Calculated ionisation energy, electron affinity, surface energy and band gap of films with (10-10) faces

Listed: ionisation energy, electron affinity, surface energy and band gap of 13 films with (10-10) faces, computed with r2SCAN in VASP.

| crystal | crystal structure | film | ionisation energy (eV) | electron affinity (eV) | surface energy (J/m²) | band gap (eV) |
|---|---|---|---|---|---|---|
| LiGaPb2O6(10-10) | P-31m | 14.0 Å | 6.59 | 6.066 | 1.250 | 0.527 |
| InN(10-10) | wurtzite | 12.3 Å | 5.22 | 4.874 | 1.438 | 0.349 |
| GaIn5N6(10-10) | P31m | 5.2 Å | 5.13 | 4.660 | 1.630 | 0.471 |
| InAs(10-10) | wurtzite | 14.9 Å | 5.08 | 4.365 | 0.498 | 0.715 |
| AlInCu2O4(10-10) | P-3m1 | 10.6 Å | 4.89 | 4.205 | 0.574 | 0.681 |
| ZnHgS2(10-10) | P6_3mc | 3.4 Å | 5.64 | 3.938 | 0.244 | 1.700 |
| InSb(10-10) | wurtzite | 8.0 Å | 4.80 | 3.850 | 0.372 | 0.951 |
| AlAs(10-10) | wurtzite | 14.0 Å | 5.59 | 3.761 | 0.766 | 1.826 |
| ZnS(10-10) | wurtzite | 13.1 Å | 6.22 | 3.422 | 0.498 | 2.795 |
| MgTe(10-10) | P6_422 | 6.5 Å | 5.56 | 3.175 | 0.393 | 2.389 |
| MgS(10-10) | wurtzite | 13.9 Å | 6.59 | 2.718 | 0.639 | 3.867 |
| BN(10-10) | wurtzite | 11.0 Å | 6.63 | 2.240 | 2.150 | 4.386 |
| ThNa2F6(10-10) | P-62m | 5.2 Å | 8.02 | 0.953 | 0.364 | 7.065 |

Where the ionisation energy is higher, the band gap is usually larger as well. The trend is not followed by LiGaPb2O6(10-10) and MgTe(10-10). The ionisation energy of LiGaPb2O6(10-10) is higher (6.59 eV, against 5.56 eV for MgTe(10-10)), while the band gap of LiGaPb2O6(10-10), at 0.527 eV, is smaller than the 2.389 eV of MgTe(10-10). The ionisation energy of LiGaPb2O6(10-10) (6.59 eV) is close to that of BN(10-10) (6.63 eV). Their band gap, however, is 0.527 eV and 4.386 eV respectively. The highest ionisation energy is found for ThNa2F6(10-10) (8.02 eV), the lowest for InSb(10-10) (4.80 eV).